Table of Young's modulus, volume per atom and Debye temperature for crystals that contain oxygen

The Young's modulus, volume per atom and Debye temperature of 11 crystals that contain oxygen are given in the table. All of them were obtained from calculations with CHGNet 0.3.0 in the chgnet package.

| crystal | structure | Young's modulus (GPa) | volume per atom (Å³) | elastic Debye temperature (K) |
|---|---|---|---|---|
| Ca2Fe2BrClO4 | Cm | 49.45 | 17.4 | 295.2 |
| Ba2HfO4 | I4/mmm | 118.92 | 17.2 | 325.5 |
| HfGeO4 | R-3m | 162.14 | 10.2 | 405.9 |
| K2La2V3O10 | I4/mmm | 73.40 | 13.3 | 334.4 |
| AlCoAgO3 | Imm2 | 58.72 | 11.7 | 283.9 |
| ZnCoO2 | Cm | 67.29 | 12.4 | 312.9 |
| Hf3WO8 | P1 | 143.58 | 11.9 | 339.4 |
| Y2Si2O7 | C2/m | 134.76 | 13.4 | 506.4 |
| BaSrHf2O6 | P4/mmm | 204.22 | 14.6 | 435.9 |
| Zn2CdO3 | Cmc2_1 | 75.74 | 13.8 | 303.2 |
| LiFeAsO4 | Pnma | 55.54 | 11.7 | 331.3 |

The Debye temperature does not follow the volume per atom in any obvious way in this set. With a volume per atom of 13.3 Å³, K2La2V3O10 is very close to Y2Si2O7 at 13.4 Å³. Even so, the Debye temperature of K2La2V3O10 is 334.4 K, clearly apart from the 506.4 K of Y2Si2O7. Ca2Fe2BrClO4 has the largest volume per atom in the table, at 17.4 Å³. The smallest volume per atom belongs to HfGeO4, at 10.2 Å³.